For 9 crystals that contain germanium we computed the band gap and effective electron mass with PBE in CP2K 2026.2, and the results are collected in the table. Before these calculations, the structures had already been relaxed with LDA. The mean atomic mass is not a calculated property here. It is taken straight from the composition given by the formula.

| crystal | structure | mean atomic mass (u) | band gap (eV) | electron mass (mₑ) |
|---|---|---|---|---|
| Zr2TiGeO8 | Pmm2 | 35.9 | 2.09 | 0.560 |
| SiGeN2O | Cc | 28.9 | 4.07 | 0.437 |
| TaAlGe2O8 | I-4m2 | 40.1 | 3.97 | 0.408 |
| HfSi4GeN8 | R3m | 34.0 | 1.58 | 0.345 |
| Ge2N2O | Cmc2_1 | 37.9 | 2.92 | 0.331 |
| ScTaGe2O6 | Fm-3m | 46.7 | 1.76 | 0.281 |
| SiGeSn2O8 | Cmm2 | 38.8 | 1.71 | 0.242 |
| Zn2GeSnO6 | R3 | 41.8 | 1.96 | 0.217 |
| In2Cd3GeO8 | Cm | 54.8 | 0.38 | 0.153 |

A lower mean atomic mass is usually found in the crystals with a larger effective electron mass, although not in every case. An example that breaks the trend is TaAlGe2O8, which has a larger effective electron mass than Ge2N2O (0.408 mₑ and 0.331 mₑ) but a mean atomic mass that is higher (40.1 u and 37.9 u). The effective electron mass spans the range from 0.153 mₑ for In2Cd3GeO8 to 0.560 mₑ for Zr2TiGeO8.